Calculated maximum zone-centre phonon frequency without LO shift, bulk modulus and formation energy for crystals of three elements

The table lists the maximum zone-centre phonon frequency without LO shift, bulk modulus and formation energy of 9 crystals of three elements, calculated with PET-MAD-S 1.6 in UPET.

| crystal | structure | max. phonon at Γ, no LO shift (cm⁻¹) | bulk modulus (GPa) | formation energy (eV/atom) |
|---|---|---|---|---|
| Zr5C2N3 | C2/m | 553.8 | 214.54 | −1.670 |
| Ti2SiSn | Pmn2_1 | 356.0 | 110.45 | −0.406 |
| VGe2B | P3m1 | 476.9 | 78.67 | 0.403 |
| InBSb2 | P-4m2 | 509.4 | 61.64 | 0.287 |
| Cd2SeS | P-4m2 | 249.9 | 54.32 | −0.791 |
| In2CuSn | P2_1/m | 181.5 | 49.77 | 0.040 |
| Cd2Hg5Se7 | R3m | 185.5 | 46.69 | −0.402 |
| Ca2Sn5Pb | Pmmm | 175.9 | 44.07 | −0.360 |
| Rb3BrCl2 | P-6m2 | 161.9 | 15.04 | −2.159 |

Zr5C2N3 and Rb3BrCl2 mark the two ends of the range in bulk modulus, with 214.54 GPa and 15.04 GPa. In general, the bulk modulus increases with the maximum zone-centre phonon frequency without LO shift, though not in every case. Compare InBSb2 and Ti2SiSn. With 509.4 cm⁻¹, the maximum zone-centre phonon frequency without LO shift of InBSb2 is higher than the 356.0 cm⁻¹ of Ti2SiSn, yet its bulk modulus, 61.64 GPa, is lower than 110.45 GPa.